The table below lists the effective electron mass and band gap of 6 crystals that contain lead, all of which I calculated with PW91 in FLEUR MaX-R8.1. The structures used here had been relaxed beforehand with r2SCAN, not with the method of the calculations themselves.

| crystal | electron mass (mₑ) | band gap (eV) |
|---|---|---|
| CsPbBr3 (cubic perovskite) | 0.213 | 1.67 |
| MgPbTeSe (P3m1) | 0.381 | 0.83 |
| Pb3SeS2 (I4/mmm) | 0.143 | 0.38 |
| PbZrO3 (cubic perovskite) | 0.277 | 2.39 |
| PbS (rock salt) | 0.151 | 0.43 |
| PbClF (P4/nmm) | 0.442 | 3.44 |

Where one crystal has a larger effective electron mass than another, its band gap is usually larger too. The tendency does not hold for MgPbTeSe and CsPbBr3: with 0.381 mₑ the effective electron mass of MgPbTeSe is larger than the 0.213 mₑ of CsPbBr3, while the band gap of MgPbTeSe, 0.83 eV, is smaller than that of CsPbBr3, 1.67 eV. No crystal here exceeds the effective electron mass of PbClF, which is 0.442 mₑ, and none falls below that of Pb3SeS2, which is 0.143 mₑ.

As a rule, PW91 underestimates band gaps compared with measurements.